### Fermi velocity and volume per atom of crystals of space group I4_1/amd

Each row gives the calculated Fermi velocity and volume per atom of one of 6 crystals of space group I4_1/amd (PBE, SIESTA).

```
crystal	mean Fermi velocity (×10⁵ m/s)	volume per atom (Å³)
Pb	11.634	33.7
In	12.604	29.0
Sn	12.462	28.9
AlAg	10.427	17.1
LiAg	8.886	16.4
Si	12.526	15.5
```

In has the highest Fermi velocity in the table, 12.604 ×10⁵ m/s, and LiAg the lowest, 8.886 ×10⁵ m/s. These data show no clear trend of volume per atom with Fermi velocity. In and Si have nearly the same Fermi velocity (12.604 ×10⁵ m/s, 12.526 ×10⁵ m/s) but clearly different volumes per atom (29.0 Å³, 15.5 Å³).